This table contains calculated values of band gap, minimum optical phonon frequency, c-axis thermal expansion coefficient at 300 K and elastic constant C44 for 10 crystals of space group R-3m. The calculations used PBEsol and were carried out in VASP 6.6.1.

```
crystal  band gap (eV)  min. optical phonon at Γ (cm⁻¹)  c-axis thermal expansion coefficient at 300 K (×10⁻⁶/K)  C44 (GPa)
PbSnS2           0.000                            47.71                                                       17       52.3
RbYTe2           1.158                            66.41                                                       23       20.3
LuTlS2           1.041                            43.35                                                       27       32.4
CaHgO2           2.232                           114.95                                                        3        3.9
TiTaC2           0.000                           191.91                                                        6      238.1
KYS2             2.172                           106.70                                                       21       28.7
Al2SbP           0.000                           111.63                                                       18       40.3
TiCrC2           0.000                           176.94                                                        3      233.6
RbLaO2           3.350                            62.15                                                       21       23.8
KLaO2            3.749                            88.73                                                       24       24.8
```

Of all entries, TiTaC2 has the highest minimum optical phonon frequency, 191.91 cm⁻¹, and LuTlS2 the lowest, 43.35 cm⁻¹. A larger c-axis thermal expansion coefficient at 300 K is mostly accompanied by a lower minimum optical phonon frequency.

Compare KLaO2 (c-axis thermal expansion coefficient at 300 K 24 ×10⁻⁶/K, minimum optical phonon frequency 88.73 cm⁻¹) with PbSnS2 (c-axis thermal expansion coefficient at 300 K 17 ×10⁻⁶/K, minimum optical phonon frequency 47.71 cm⁻¹). Here the crystal with the larger c-axis thermal expansion coefficient at 300 K has the higher minimum optical phonon frequency. Mean minimum optical phonon frequency: 65.92 cm⁻¹ for the 3 crystals that contain sulfur, 116.10 cm⁻¹ for the remaining crystals.